Maximum atomic spin moments of crystals of space group C2/m

Collected here are 7 crystals of space group C2/m together with their maximum atomic spin moments, as calculated in VASP 6.6.1 with r2SCAN+rVV10. The crystal structures had been relaxed beforehand with a different method, PBE. The mean atomic mass listed here follows from the formula and is not an outcome of the calculations.

```
crystal,max. spin moment of an atom (μB),mean atomic mass (u)
MnCrB8,0.8,19.3
LaTiFe4Si4,1.0,52.2
TiV2WS8,1.4,49.2
TiV2WO8,1.6,38.5
TiV2WSe8,1.8,80.4
CrW3Mo2N6,2.5,73.3
CrPtO2,2.8,69.8
```

Of the crystals in the table, CrPtO2 has the largest maximum atomic spin moment, at 2.8 μB, while MnCrB8 has the smallest, at 0.8 μB. The mean atomic mass and the maximum atomic spin moment largely go together: a higher mean atomic mass usually comes with a larger maximum atomic spin moment. LaTiFe4Si4 and TiV2WO8 provide a counterexample. The mean atomic mass of LaTiFe4Si4 is higher (52.2 u against 38.5 u), but the maximum atomic spin moment of LaTiFe4Si4 is smaller (1.0 μB against 1.6 μB).